Films that contain sulfur: computed electron affinity and ionisation energy

For 8 films that contain sulfur, the electron affinity and ionisation energy were computed with PBEsol in VASP 6.6.1. The table shows them.

\begin{tabular}{lrrrr}
\hline
crystal & crystal structure & film & electron affinity (eV) & ionisation energy (eV) \\
\hline
Pb2SeS(11-20) & P3m1 & 7.6 Å & 3.1 & 4.64 \\
RbKS3(100) & Cmc2\_1 & 14.7 Å & 3.3 & 4.64 \\
PdSeS(100) & Pca2\_1 & 8.5 Å & 5.1 & 5.16 \\
HgPbS2(11-20) & R3m & 8.2 Å & 3.9 & 5.28 \\
Mg2SeS(010) & Pmmn & 5.3 Å & 2.9 & 5.32 \\
Hg2SeS(010) & Cm & 6.4 Å & 4.5 & 5.66 \\
PtSnS4(110) & Imma & 7.6 Å & 5.3 & 5.80 \\
PtS2(111) & Pa-3 & 10.1 Å & 5.9 & 5.92 \\
\hline
\end{tabular}

On the whole, the electron affinity is larger where the ionisation energy is higher. Mg2SeS(010) and RbKS3(100) go against this. The ionisation energy of Mg2SeS(010) is higher (5.32 eV against 4.64 eV), but its electron affinity is smaller (2.9 eV against 3.3 eV).